Calculated mean nearest-neighbour distance and surface energy of films that contain silver

Below are the mean nearest-neighbour distance and surface energy of 13 films that contain silver. None of these numbers comes from experiment. They were all calculated in MACE 0.3.16 at the MACE-MPA-0 level.

| crystal | crystal structure | film | mean nearest-neighbour distance (Å) | surface energy (J/m²) |
|---|---|---|---|---|
| Mg2Ag5(001) | C2/m | 6.6 Å | 2.85 | 0.911 |
| AgAu(10-10) | R-3m | 5.9 Å | 2.85 | 0.795 |
| In3Ag2Au3Pd4(010) | Imm2 | 18.9 Å | 2.84 | 0.957 |
| AgReO4(001) | I4_1/a | 8.7 Å | 1.87 | 0.247 |
| Ti4CuAg(110) | P4/mmm | 8.2 Å | 2.69 | 1.574 |
| In2CuAgTe2Se2(100) | C2 | 12.2 Å | 2.57 | 0.473 |
| Ag2PdO2(010) | Immm | 9.1 Å | 2.14 | 0.676 |
| VAg3(111) | Cu3Au type | 4.8 Å | 2.76 | 0.760 |
| NiCuAgSn(100) | Pmn2_1 | 4.5 Å | 2.61 | 0.781 |
| Mg2AlAgS4(100) | I-42m | 11.3 Å | 2.32 | 0.832 |
| AlAg4(10-11) | R-3m | 10.0 Å | 2.78 | 0.804 |
| CoAgAs4(11-20) | R-3m | 8.4 Å | 2.46 | 0.357 |
| Zn3Ag(11-20) | P-6m2 | 5.7 Å | 2.57 | 0.701 |

Now compare mean nearest-neighbour distance and surface energy. Crystals with a larger mean nearest-neighbour distance mostly have a higher surface energy as well. This is a tendency, not a strict rule. Here is a case that breaks the rule. AgAu(10-10) has a mean nearest-neighbour distance of 2.85 Å, Ti4CuAg(110) one of 2.69 Å. So the mean nearest-neighbour distance is larger for AgAu(10-10). Its surface energy is 0.795 J/m², though, and that is lower than 1.574 J/m² for Ti4CuAg(110). Look also at VAg3(111) and Mg2AlAgS4(100). Here VAg3(111) has the larger mean nearest-neighbour distance of the two, with 2.76 Å against 2.32 Å. Still, its surface energy of 0.760 J/m² is lower than the 0.832 J/m² found for Mg2AlAgS4(100). For Ti4CuAg(110) the surface energy is 1.574 J/m². No crystal in the table goes above that. For AgReO4(001) it is 0.247 J/m², and none goes below.